For 16 crystals of space group Fm-3m, effective hole mass, band gap and volume per atom were calculated with PBEsol in VASP and are given in the table. Unlike the other columns, the mean atomic mass followed directly from the formula.

| crystal | hole mass (mₑ) | band gap (eV) | mean atomic mass (u) | volume per atom (Å³) |
|---|---|---|---|---|
| Rb2LuAgI6 | 0.467 | 2.02 | 121.5 | 40.50 |
| K2LuAuI6 | 0.414 | 0.70 | 121.2 | 40.19 |
| Cs2AgBiBr6 | 0.347 | 1.10 | 106.2 | 35.01 |
| K3BiCl6 | 1.478 | 3.95 | 53.9 | 34.85 |
| K2TeBr6 | 1.539 | 1.76 | 76.1 | 33.32 |
| Cs2ScTlCl6 | 0.654 | 3.28 | 72.8 | 32.66 |
| Rb2AgBiCl6 | 0.381 | 1.57 | 70.0 | 29.95 |
| Rb2CuBiCl6 | 0.429 | 0.87 | 65.6 | 27.27 |
| MgAg6Cl8 | 0.657 | 0.98 | 63.7 | 21.28 |
| TaPb2BiO6 | 0.318 | 0.46 | 90.0 | 15.36 |
| Ca2ZrPbO6 | 1.264 | 2.88 | 47.5 | 14.22 |
| Sr2HfTiO6 | 1.164 | 2.49 | 49.8 | 12.74 |
| Sr2AlSbO6 | 0.909 | 2.18 | 42.0 | 11.75 |
| Zr3SnO4F6 | 0.817 | 2.10 | 40.7 | 11.47 |
| TiSiPb2O6 | 0.431 | 1.70 | 58.6 | 11.04 |
| LaYAl2O6 | 0.779 | 3.05 | 37.8 | 10.35 |

Of the crystals listed, K3BiCl6 had the largest band gap, 3.95 eV, and TaPb2BiO6 the smallest band gap, 0.46 eV. Where the effective hole mass was larger, the band gap was mostly larger too. Against this tendency, K2TeBr6 had a larger effective hole mass than Cs2ScTlCl6 (1.539 mₑ and 0.654 mₑ) but a smaller band gap (1.76 eV and 3.28 eV).